Using VASP 6.6.1 with PBE, I calculated the surface energy, mean nearest-neighbour distance, band gap and ionisation energy of 8 films with (11-20) faces, and these are the values.

| crystal | crystal structure | film | surface energy (J/m²) | mean nearest-neighbour distance (Å) | band gap (eV) | ionisation energy (eV) |
|---|---|---|---|---|---|---|
| Al3GaAs3P(11-20) | R3m | 4.0 Å | 0.6 | 2.38 | 1.9 | 5.61 |
| In3SbP2(11-20) | P3m1 | 4.4 Å | 0.3 | 2.57 | 1.6 | 5.18 |
| Al3GaPN3(11-20) | P3m1 | 4.9 Å | 1.1 | 1.91 | 1.4 | 5.11 |
| SnPbTeS(11-20) | R3m | 8.8 Å | 0.2 | 2.77 | 1.0 | 4.56 |
| Mg4SiGe(11-20) | R-3m | 4.5 Å | 0.7 | 2.70 | 0.4 | 3.77 |
| GaBSb2(11-20) | R3m | 8.1 Å | 0.4 | 2.37 | 0.3 | 4.61 |
| TeO3(11-20) | R-3c | 10.1 Å | 1.0 | 1.91 | 0.3 | 8.63 |
| AgSnTeSe(11-20) | R3m | 8.4 Å | 0.3 | 2.69 | 0.3 | 5.00 |

SnPbTeS(11-20) and GaBSb2(11-20) are almost equal in ionisation energy, at 4.56 eV and 4.61 eV. Their band gaps, 1.0 eV and 0.3 eV, are clearly apart. There is no clear pattern connecting the band gap with the ionisation energy in these data. Averaged over the 3 crystals that contain phosphorus, the band gap is 1.6 eV, against 0.5 eV for the rest.